Net spin moment per atom and density of states near the Fermi level of films with (010) faces

Below are the net spin moment per atom and density of states near the Fermi level of 7 films with (010) faces. They come from LDA calculations in GPAW 26.7.0. Structural relaxation was done separately, with PBE.

| crystal | crystal structure | film | net moment per atom (μB) | DOS within 0.2 eV of the Fermi level (states/eV per atom) |
|---|---|---|---|---|
| ScMnAu4(010) | C2/m | 3.6 Å | 0.754 | 0.52 |
| CoNi2Ge3(010) | – | 10 Å, Co at the surface | 0.026 | 0.58 |
| HfTi2TaSi4(010) | – | 10 Å, Ta at the surface | 0.000 | 0.72 |
| Cr2SbAs(010) | – | 7 Å, Sb at the surface | 1.335 | 0.80 |
| Cr2AsP(010) | – | 7 Å, P at the surface | 1.192 | 0.82 |
| CrAs(010) | – | 7 Å, As at the surface | 1.258 | 0.82 |
| Co9Cu(010) | Amm2 | 12.5 Å | 1.486 | 0.98 |

The density of states near the Fermi level ranges from 0.52 states/eV per atom for ScMnAu4(010) to 0.98 states/eV per atom for Co9Cu(010). In most cases, a larger net spin moment per atom goes with a higher density of states near the Fermi level. An exception is ScMnAu4(010). Its net spin moment per atom of 0.754 μB is larger than the 0.000 μB of HfTi2TaSi4(010). Its density of states near the Fermi level of 0.52 states/eV per atom is lower than the 0.72 states/eV per atom of HfTi2TaSi4(010).